Calculations with PBE+U in VASP gave the net spin moment per atom and formation energy for 18 crystals that contain yttrium, which are tabulated below. The column for mean atomic mass followed from the composition alone and did not depend on the calculations.

| crystal | structure | net moment per atom (μB) | mean atomic mass (u) | formation energy (eV/atom) |
|---|---|---|---|---|
| Ba4Y2Mn7O15 | Cmmm | 1.15 | 48.3 | −2.60 |
| GdY2GaNi3 | Cmcm | 1.03 | 83.0 | −0.51 |
| YMnO3 | P6_3cm | 0.80 | 38.4 | −3.07 |
| Y2VMnO6 | P2_1/c | 0.60 | 38.0 | −3.16 |
| YMnTeO6 | C2/c | 0.44 | 40.8 | −2.42 |
| Ca2YV3O8 | P-1 | 0.43 | 32.1 | −2.92 |
| EuY2Ga6Ni9 | P6/mmm | 0.39 | 70.9 | −0.51 |
| YMn4Ni3O12 | Im-3 | 0.35 | 33.8 | −1.90 |
| YVW2O8 | P2/c | 0.33 | 53.0 | −2.62 |
| Y4Cr3O12 | R-3 | 0.32 | 37.0 | −3.02 |
| Y2MnBe2O7 | P-42_1m | 0.25 | 30.2 | −3.07 |
| YCrF7 | P2_1 | 0.22 | 30.4 | −3.48 |
| Y2NiSi4O12 | C2/m | 0.10 | 28.5 | −3.29 |
| Y2NiAuO6 | P2_1/c | 0.10 | 52.9 | −2.35 |
| Ba6Y2Fe4O15 | C2 | 0.00 | 54.3 | −2.79 |
| Sr4Y2Fe2O9 | Fmmm | 0.00 | 46.1 | −2.89 |
| Ca6Y2Cr4O15 | C2 | 0.00 | 32.1 | −2.94 |
| YVSe2O8 | Aem2 | 0.00 | 35.5 | −2.17 |

Crystals with a higher formation energy mostly showed a higher mean atomic mass as well. The tendency did not hold for YMn4Ni3O12 compared with Ba6Y2Fe4O15: with a higher formation energy (−1.90 eV/atom against −2.79 eV/atom), YMn4Ni3O12 had a lower mean atomic mass, 33.8 u against 54.3 u.

A further exception was found for YVSe2O8 and Sr4Y2Fe2O9: YVSe2O8 had the higher formation energy (−2.17 eV/atom against −2.89 eV/atom), yet its mean atomic mass of 35.5 u was lower than the 46.1 u of Sr4Y2Fe2O9. The 15 crystals that contain oxygen had a mean formation energy of −2.75 eV/atom, compared with −1.50 eV/atom for the others.